Below are 16 crystals of three elements. Their longitudinal speed of sound and volume per atom come from calculations with MACE-MPA-0 in MACE. We did not calculate the mean atomic mass. It comes directly from the formula of each crystal.

| crystal | structure | longitudinal speed of sound (km/s) | volume per atom (Å³) | mean atomic mass (u) |
|---|---|---|---|---|
| Fe3Ni4Ir2 | Fmm2 | 5.3 | 12.2 | 87.4 |
| Fe2SiGe | P-6m2 | 6.5 | 13.5 | 53.1 |
| Co2Ni9Pt | P4/mmm | 5.9 | 11.4 | 70.1 |
| SnPb2Se4 | Ama2 | 2.4 | 31.1 | 121.3 |
| CoPtW6 | P4/mmm | 4.3 | 15.1 | 169.6 |
| ZnCu5O6 | Amm2 | 4.9 | 11.2 | 39.9 |
| SiGeS4 | I-4 | 4.1 | 24.3 | 38.2 |
| Ta4WMo5 | P4/mmm | 5.5 | 16.7 | 138.7 |
| MgSn5O6 | Cm | 3.3 | 18.7 | 59.5 |
| Mg3CdO4 | Amm2 | 5.9 | 13.9 | 31.2 |
| Fe9CoPd2 | P4/mmm | 5.7 | 12.6 | 64.5 |
| HfNbC2 | Imma | 7.4 | 11.9 | 73.9 |
| FeNi2Pd | P4/mmm | 5.7 | 12.5 | 69.9 |
| ZnRuAs2 | R3m | 3.5 | 22.0 | 79.1 |
| BaTeO4 | I4_1/a | 4.2 | 18.0 | 54.8 |
| Al8Cu3Ag | C222 | 5.5 | 15.7 | 42.9 |

Of all the crystals, HfNbC2 has the highest longitudinal speed of sound (7.4 km/s). SnPb2Se4 has the lowest longitudinal speed of sound (2.4 km/s). The volume per atom and the longitudinal speed of sound tend to move in opposite directions. A crystal with a larger volume per atom usually has a lower longitudinal speed of sound. Mg3CdO4 does not fit the trend when compared with ZnCu5O6. It has the larger volume per atom of the two (13.9 Å³ and 11.2 Å³). However, its longitudinal speed of sound is higher (5.9 km/s and 4.9 km/s).